### Elastic constant C11, volume per atom and elastic constant C13 in crystals of space group P4/nmm

The table lists the elastic constant C11, volume per atom and elastic constant C13 of 8 crystals of space group P4/nmm. All values were calculated with PBEsol in the unnamed code.

| crystal | C11 (GPa) | volume per atom (Å³) | C13 (GPa) |
|---|---|---|---|
| ThSbTe | 112.40 | 28.9 | 51.22 |
| ThSbSe | 128.65 | 25.8 | 49.69 |
| LaAuSb2 | 125.12 | 25.3 | 57.84 |
| ThSbS | 145.36 | 24.1 | 47.00 |
| LiMgBi | 63.72 | 22.7 | 21.93 |
| ThTeO | 188.91 | 21.0 | 71.64 |
| ThAl2Au2 | 197.90 | 19.8 | 109.31 |
| ZrTiCu | 150.60 | 16.8 | 92.07 |

There is a trend between the elastic constant C13 and the elastic constant C11. Crystals with a higher elastic constant C13 mostly show a higher elastic constant C11. An exception is ThSbTe. Its elastic constant C13 of 51.22 GPa is higher than the 47.00 GPa of ThSbS. Its elastic constant C11 of 112.40 GPa is lower than the 145.36 GPa of ThSbS. Along ThSbS 145.36 GPa, ThSbSe 128.65 GPa, ThSbTe 112.40 GPa, only one element is replaced, each time by the next one down its group. Each step lowers the elastic constant C11.